Computed maximum shift of a host atom, defect formation energy and outward shift of the neighbours of zinc vacancies

For 9 zinc vacancies, the table gives the maximum shift of a host atom, defect formation energy and outward shift of the neighbours calculated with MACE-MPA-0 in MACE.

| crystal | crystal structure | defect | max. shift of a host atom (Å) | defect formation energy (eV) | mean outward shift of neighbours (Å) |
|---|---|---|---|---|---|
| ZnO | R3m | Zn vacancy (site 1 of 4), cell of 31 atoms | 0.3 | 1.47 | 0.159 |
| MgZnO2 | R3m | Zn vacancy (site 1 of 2), cell of 31 atoms | 0.3 | 4.67 | 0.151 |
| ZnCdHgS3 | P3m1 | Zn vacancy, cell of 23 atoms | 0.2 | 3.07 | 0.006 |
| InGaZnO4 | R3m | Zn vacancy, cell of 27 atoms | 0.2 | 5.53 | 0.166 |
| Y3ZnTlP4 | P-43m | Zn vacancy, cell of 35 atoms | 0.2 | 1.28 | 0.182 |
| Mg2ZnCdO4 | Cm | Zn vacancy (site 1 of 2), cell of 31 atoms | 0.2 | 3.31 | 0.113 |
| Zn3Cd2S5 | R3m | Zn vacancy (site 1 of 3), cell of 29 atoms | 0.1 | 3.54 | 0.034 |
| MgZn2CdS4 | P3m1 | Zn vacancy (site 1 of 2), cell of 31 atoms | 0.1 | 3.50 | 0.019 |
| Y2ZnPt | P4/mmm | Zn vacancy, cell of 31 atoms | 0.1 | 1.18 | -0.003 |

The highest defect formation energy in the table belongs to the Zn vacancy in InGaZnO4 (5.53 eV), the lowest to the Zn vacancy in Y2ZnPt (1.18 eV). For this set of crystals, defect formation energy and outward shift of the neighbours vary without any clear connection. For the defect energies, the defects are neutral and the reference for exchanged atoms is the pure elements.